Calculations with LDA in CP2K were carried out for 11 crystals with the Heusler structure. The table gives the resulting formation energy and lattice parameter a.

```
crystal,formation energy (eV/atom),a (Å)
LaTlHg2,-0.514,7.372
LaCdHg2,-0.556,7.241
LaAlHg2,-0.462,7.183
LaZnHg2,-0.431,7.128
YInCu2,-0.398,6.469
Ti2AlMo,-0.359,6.221
Ni2AgSn,-0.022,6.036
InNi2Ag,-0.016,6.030
Ni2AgGe,-0.020,5.831
Ni2AgSi,-0.116,5.752
ZnNi2Cu,-0.139,5.571
```

In general, the lattice parameter a is smaller where the formation energy is higher, with some exceptions. The tendency does not hold for InNi2Ag and ZnNi2Cu: with -0.016 eV/atom the formation energy of InNi2Ag is higher than the -0.139 eV/atom of ZnNi2Cu, while the lattice parameter a of InNi2Ag, 6.030 Å, is larger than that of ZnNi2Cu, 5.571 Å. The sequence Ni2AgSi -0.116 eV/atom, Ni2AgGe -0.020 eV/atom, Ni2AgSn -0.022 eV/atom replaces one element by the next heavier member of its group. The formation energy neither rises nor falls consistently along it.